For this exercise, the mean nearest-neighbour distance, density and band gap of 14 crystals of four elements were calculated with revPBE, using GPAW 26.7.0, and collected in the table below. Unlike the other columns, the mean atomic mass was not calculated but taken from the chemical formula.

<table>
<tr><th>crystal</th><th>mean nearest-neighbour distance (Å)</th><th>density (g/cm³)</th><th>mean atomic mass (u)</th><th>band gap (eV)</th></tr>
<tr><td>LaYAl2O6 (R32)</td><td>2.0171</td><td>5.679</td><td>37.8</td><td>4.6</td></tr>
<tr><td>Al3SbAsP (Imm2)</td><td>2.5029</td><td>3.413</td><td>51.4</td><td>1.2</td></tr>
<tr><td>ScAl2GaO6 (R3)</td><td>1.9347</td><td>4.353</td><td>26.5</td><td>4.1</td></tr>
<tr><td>CaBe2CS (P3m1)</td><td>2.0480</td><td>2.555</td><td>20.4</td><td>1.3</td></tr>
<tr><td>LaPb2PO6 (Fm-3m)</td><td>2.0502</td><td>8.086</td><td>68.0</td><td>2.1</td></tr>
<tr><td>YAl2GaO6 (R3)</td><td>1.9739</td><td>4.836</td><td>30.9</td><td>3.9</td></tr>
<tr><td>Y2MgAu2Sn (P3m1)</td><td>2.8877</td><td>8.101</td><td>119.1</td><td>0.0</td></tr>
<tr><td>MgPbTeSe (R3m)</td><td>2.9739</td><td>6.319</td><td>109.5</td><td>0.6</td></tr>
<tr><td>BaSrTi2O6 (Fm-3m)</td><td>2.1736</td><td>5.347</td><td>41.7</td><td>1.8</td></tr>
<tr><td>Al2GaInO6 (R3)</td><td>1.9465</td><td>5.366</td><td>33.5</td><td>2.9</td></tr>
<tr><td>HfAl2PbO6 (P4/mmm)</td><td>2.0149</td><td>8.346</td><td>53.6</td><td>2.2</td></tr>
<tr><td>ZnCdTeSe (Pmm2)</td><td>2.6352</td><td>5.267</td><td>96.1</td><td>0.5</td></tr>
<tr><td>Rb2KCrF6 (Fm-3m)</td><td>2.2748</td><td>3.300</td><td>37.6</td><td>2.4</td></tr>
<tr><td>Ti6AlSiC4 (P-6m2)</td><td>2.2325</td><td>4.284</td><td>32.5</td><td>0.0</td></tr>
</table>

Reading down the column, we found the largest mean nearest-neighbour distance for MgPbTeSe (2.9739 Å) and the smallest mean nearest-neighbour distance for ScAl2GaO6 (1.9347 Å). On the whole, the mean nearest-neighbour distance was smaller where the band gap was larger. For Rb2KCrF6 compared with CaBe2CS, the tendency was reversed. The band gap was 2.4 eV against 1.3 eV, while the mean nearest-neighbour distance was 2.2748 Å against 2.0480 Å, so Rb2KCrF6 had the larger band gap and still the larger mean nearest-neighbour distance. Likewise, LaYAl2O6 did not follow the pattern. Its band gap was 4.6 eV, larger than the 2.9 eV of Al2GaInO6, while its mean nearest-neighbour distance was 2.0171 Å and thus larger than the 1.9465 Å found for Al2GaInO6.